The table below lists the change in volume per atom and distance to the site's neighbours of 9 cadmium-doped crystals that contain tellurium. All values were calculated with PBE in the unnamed code.

| crystal | crystal structure | defect | change in volume (%) | mean distance to neighbours (Å) |
|---|---|---|---|---|
| In2Te2S | Cm | Cd-doped, cell of 30 atoms | -0.8 | 2.775 |
| ZnHg2Te3 | C2 | Cd-doped, cell of 24 atoms | -1.7 | 2.806 |
| ZnTe | zinc blende | Cd-doped, cell of 32 atoms | 1.3 | 2.826 |
| KFeTe2 | C2/c | Cd-doped, +3% biaxial strain in the (010) plane, cell of 32 atoms | -0.1 | 2.830 |
| GaCuTe2 | I-42d | Cd-doped, +1.6% biaxial strain in the (001) plane, cell of 32 atoms | 2.2 | 2.836 |
| Hg5Te3Se2 | R3m | Cd-doped, cell of 30 atoms | -0.1 | 2.845 |
| GaInHgTe4 | I-4 | Cd-doped, cell of 35 atoms | -0.7 | 2.855 |
| Mn3PdTe4 | C2/m | Cd-doped, cell of 32 atoms | 2.0 | 3.008 |
| TlBiTe2 | R-3m | Cd-doped, cell of 28 atoms | -2.2 | 3.287 |

- No consistent pattern links the distance to the site's neighbours to the change in volume per atom here.
- At the upper end of the change in volume per atom values is Cd-doped GaCuTe2, with 2.2 %. At the lower end is Cd-doped TlBiTe2, with -2.2 %.
- Cd-doped ZnHg2Te3 and Cd-doped ZnTe have nearly the same distance to the site's neighbours (2.806 Å and 2.826 Å), yet their values of change in volume per atom differ clearly: -1.7 % and 1.3 %.